Sheets that contain tin: calculated mean nearest-neighbour distance and band gap

Below are the mean nearest-neighbour distance and band gap for 9 sheets that contain tin. All values come from PBE calculations that I ran in the unnamed plane-wave code.

```
crystal       mean nearest-neighbour distance (Å)  band gap (eV)
TaSnTe4                                    2.8376            0.0
SiSn3Se4S4                                 2.5150            0.6
TiSnSe3S                                   2.5486            0.0
GeSnSe2                                    2.6187            1.1
TaSnS4                                     2.4994            0.0
TaSnSe4                                    2.6335            0.0
PtSn2Se3S3                                 2.5404            1.0
Pt2SnPbSe5S3                               2.5233            0.6
Ge2Sn2TeSe3                                2.6660            0.9
```

No crystal in the table exceeds TaSnTe4 in mean nearest-neighbour distance (2.8376 Å), and none falls below TaSnS4 (2.4994 Å). Within this table, the band gap does not follow the mean nearest-neighbour distance in either direction.